# Effective electron mass and minimum direct gap of crystals of space group R-3m

Using VASP 6.6.1 with mBJ, we calculated the effective electron mass and minimum direct gap of 12 crystals of space group R-3m. The table summarises these values. We take the crystal structures as relaxed earlier with PBEsol. The mean atomic mass follows from the formula and does not depend on the calculations.

\begin{tabular}{lrrr}
\hline
crystal & electron mass (mₑ) & mean atomic mass (u) & minimum direct gap (eV) \\
\hline
KNaI2O8 & 1.032 & 37 & 5.0 \\
SrCN2 & 0.866 & 32 & 5.6 \\
MgGeN2 & 0.447 & 31 & 4.2 \\
Mg3ZnSi2O8 & 0.425 & 23 & 5.6 \\
Mg2ZnCdO4 & 0.417 & 36 & 3.4 \\
SiGe5N8 & 0.408 & 36 & 3.5 \\
Mg3ZnGe2O8 & 0.395 & 29 & 4.2 \\
Mg2Ga3InO8 & 0.383 & 36 & 4.8 \\
Mg3ZnSn2O8 & 0.379 & 36 & 2.8 \\
Mg2SeS & 0.358 & 40 & 3.8 \\
Mg2ZnCdS4 & 0.348 & 44 & 2.9 \\
NaSbS2 & 0.338 & 52 & 1.8 \\
\hline
\end{tabular}

Crystals with a larger minimum direct gap mostly have a larger effective electron mass as well, although this is a tendency rather than a strict rule. An exception appears with Mg2Ga3InO8 and Mg2ZnCdO4. The effective electron mass of Mg2Ga3InO8 is smaller (0.383 mₑ, against 0.417 mₑ for Mg2ZnCdO4), even though Mg2Ga3InO8 has the larger minimum direct gap (4.8 eV, against 3.4 eV). The series Mg3ZnSi2O8 5.6 eV, Mg3ZnGe2O8 4.2 eV, Mg3ZnSn2O8 2.8 eV changes only one element, taken from successive rows of one group. The minimum direct gap drops at every step.